Calculations with PBE+D3 in GPAW were carried out for 8 single layers. The resulting minimum direct gap, electron affinity and ionisation energy are summarized in the table.

| crystal | minimum direct gap (eV) | electron affinity (eV) | ionisation energy (eV) |
|---|---|---|---|
| CdI2 | 2.66 | 3.9 | 6.314 |
| GaTe | 1.75 | 3.8 | 5.301 |
| BiSbTe3 | 1.03 | 4.4 | 5.119 |
| AlBN2 | 3.32 | 2.0 | 5.288 |
| AlBSb2 | 0.97 | 4.2 | 4.816 |
| SnSe2 | 1.12 | 5.2 | 5.997 |
| GaSe | 2.01 | 3.9 | 5.827 |
| GaN | 2.39 | 3.4 | 5.321 |

Across the table, a larger minimum direct gap mostly coincides with a smaller electron affinity. Counter to the trend, SnSe2 shows an electron affinity of 5.2 eV, which is larger than the 4.2 eV found for AlBSb2, even though SnSe2 has the larger minimum direct gap (1.12 eV against 0.97 eV).